# Survey of zinc-doped crystals with respect to substitution energy, distance to the site's neighbours and maximum gap near the Fermi level

The following table contains 14 zinc-doped crystals. For each, the substitution energy, distance to the site's neighbours and maximum gap near the Fermi level were computed with r2SCAN in the unnamed code.

| crystal | crystal structure | defect | substitution energy (eV) | mean distance to neighbours (Å) | max. gap near the Fermi level (eV) |
|---|---|---|---|---|---|
| Ga2In6As7P | Pm | Zn-doped, cell of 32 atoms | 0.8 | 2.469 | 0.354 |
| GaSb | zinc blende | Zn-doped, cell of 32 atoms | 0.3 | 2.617 | 0.473 |
| Cd2TeSe | P3m1 | Zn-doped, cell of 32 atoms | -0.1 | 2.608 | 0.720 |
| InAgS2 | Fdd2 | Zn-doped, −1% biaxial strain in the (110) plane, cell of 32 atoms | -0.1 | 2.367 | 0.728 |
| MgCd5Te6 | P3m1 | Zn-doped, cell of 36 atoms | 0.1 | 2.677 | 1.408 |
| MgHgS2 | Cm | Zn-doped, cell of 32 atoms | 1.4 | 2.352 | 1.420 |
| AlAgTe2 | I-42d | Zn-doped, cell of 32 atoms | 0.9 | 2.713 | 1.450 |
| GaAlAs2 | Cm | Zn-doped, cell of 36 atoms | 1.0 | 2.444 | 1.584 |
| CdAg2SiS4 | Pmn2_1 | Zn-doped, cell of 32 atoms | -0.2 | 2.367 | 1.593 |
| Al2GaP3 | P3m1 | Zn-doped, cell of 24 atoms | 1.2 | 2.366 | 1.702 |
| MnS | I-4m2 | Zn-doped, cell of 32 atoms | 0.4 | 2.344 | 2.171 |
| ScInSi2O7 | C2 | Zn-doped, cell of 44 atoms | 3.2 | 2.157 | 4.305 |
| MgGeO3 | R-3 | Zn-doped, cell of 40 atoms | 2.9 | 2.134 | 4.462 |
| BaMgF4 | Cmc2_1 | Zn-doped, cell of 24 atoms | 3.7 | 2.038 | 6.770 |

Crystals with a larger distance to the site's neighbours tend to have a smaller maximum gap near the Fermi level, although the relation is not strict. The tendency does not hold for Zn-doped AlAgTe2 and Zn-doped Ga2In6As7P: with 2.713 Å the distance to the site's neighbours of Zn-doped AlAgTe2 is larger than the 2.469 Å of Zn-doped Ga2In6As7P, while the maximum gap near the Fermi level of Zn-doped AlAgTe2, 1.450 eV, is larger than that of Zn-doped Ga2In6As7P, 0.354 eV.

Averaged over the 4 crystals that contain magnesium, the maximum gap near the Fermi level is 3.515 eV. For the others, the average is 1.508 eV. No crystal in the table exceeds the maximum gap near the Fermi level of Zn-doped BaMgF4, which is 6.770 eV, and none falls below that of Zn-doped Ga2In6As7P, which is 0.354 eV. Only neutral defects are considered, and the energies refer to exchange of atoms with the pure elements.